All values in the table were calculated with LAK in VASP 6.6.1 and give the density, effective hole mass, formation energy and mean nearest-neighbour distance of 7 crystals that contain silicon.

| crystal | density (g/cm³) | hole mass (mₑ) | formation energy (eV/atom) | mean nearest-neighbour distance (Å) |
|---|---|---|---|---|
| Si3Ge5Sn2 (I-4m2) | 4.504 | 0.1 | 0.101 | 2.52 |
| Sr3Si2Sb4 (C2/c) | 4.340 | 0.4 | -0.636 | 2.81 |
| Sr3Si2As4 (C2/c) | 4.086 | 0.4 | -0.911 | 2.64 |
| Ti2SiGeO8 (Imm2) | 4.649 | 1.6 | -2.831 | 1.85 |
| Hf2SiGeO8 (C2/m) | 7.609 | 1.8 | -3.022 | 1.87 |
| Zr2SiGeO8 (Imm2) | 5.218 | 1.8 | -2.926 | 1.86 |
| Cd4SiSnO8 (P2/m) | 7.015 | 5.9 | -1.790 | 2.05 |

The density ranges from 4.086 g/cm³ for Sr3Si2As4 to 7.609 g/cm³ for Hf2SiGeO8. Crystals with a higher density tend to have a larger effective hole mass. Compared with Sr3Si2As4, Si3Ge5Sn2 has the higher density (4.504 g/cm³ against 4.086 g/cm³), yet its effective hole mass is smaller, at 0.1 mₑ against 0.4 mₑ. The mean density is 6.123 g/cm³ for the 4 crystals that contain oxygen and 4.310 g/cm³ for the others.